Numerical experiment: maximum gap near the Fermi level and distance to the site's neighbours of phosphorus-doped crystals

The table lists the maximum gap near the Fermi level and distance to the site's neighbours of 13 phosphorus-doped crystals, all calculated with PBE in Quantum ESPRESSO.

```
crystal,crystal structure,defect,max. gap near the Fermi level (eV),mean distance to neighbours (Å)
Al5SbAs4,R3m,"P-doped, cell of 30 atoms",0.67,2.4297
Nb2O5,C2/c,"P-doped, cell of 28 atoms",1.03,1.6654
PbS,I4/mmm,"P-doped, −0.5% biaxial strain in the (001) plane, cell of 32 atoms",0.27,2.9346
HfTiSi2O8,I-4m2,"P-doped, cell of 36 atoms",0.92,2.1113
GaN,wurtzite,"P-doped, cell of 36 atoms",1.33,2.2317
AlAs,zinc blende,"P-doped, cell of 32 atoms",1.46,2.4082
MgCd3S4,P-43m,"P-doped, cell of 32 atoms",1.30,2.5221
SiC,P6_3mc,"P-doped, cell of 48 atoms",0.95,2.1712
Si5Ge,P3m1,"P-doped, cell of 36 atoms",0.32,2.3415
Zn4TeSe3,P-43m,"P-doped, cell of 32 atoms",1.06,2.3164
NaS,P6_3/mmc,"P-doped, cell of 32 atoms",0.57,2.1585
Zn2SeS,P-4m2,"P-doped, cell of 32 atoms",1.37,2.3239
La5YO9,R3,"P-doped, cell of 30 atoms",2.47,2.7449
```

- The distance to the site's neighbours and the maximum gap near the Fermi level show no evident connection here.
- The largest distance to the site's neighbours belongs to P-doped PbS (2.9346 Å) and the smallest to P-doped Nb2O5 (1.6654 Å).
- For P-doped Si5Ge and P-doped Zn2SeS the distance to the site's neighbours is nearly equal (2.3415 Å, 2.3239 Å), while the maximum gap near the Fermi level differs markedly (0.32 eV, 1.37 eV).